**Results for crystals of space group R-3: volume per atom and net spin moment per atom**

This page collects calculated volume per atom and net spin moment per atom for 7 crystals of space group R-3. The calculations used PBEsol as implemented in VASP.

\begin{tabular}{lrr}
\hline
crystal & volume per atom (Å³) & net moment per atom (μB) \\
\hline
NdMo6S8 & 17.7 & 0.2 \\
NdMo6Se8 & 20.1 & 0.2 \\
NdMo6Te8 & 24.0 & 0.2 \\
Ca2LaRuO6 & 13.8 & 0.3 \\
MnZnC2O6 & 9.7 & 0.5 \\
Fe2S3O12 & 13.0 & 0.6 \\
Co3TeO6 & 10.8 & 0.9 \\
\hline
\end{tabular}

There is a general tendency for the volume per atom to be smaller in crystals where the net spin moment per atom is larger. An exception appears with Fe2S3O12, whose net spin moment per atom of 0.6 μB exceeds that of MnZnC2O6 (0.5 μB). Its volume per atom, 13.0 Å³, is nevertheless larger than that of MnZnC2O6, 9.7 Å³. Averaged over the 3 crystals that contain molybdenum, the net spin moment per atom is 0.2 μB. For the rest it is 0.6 μB.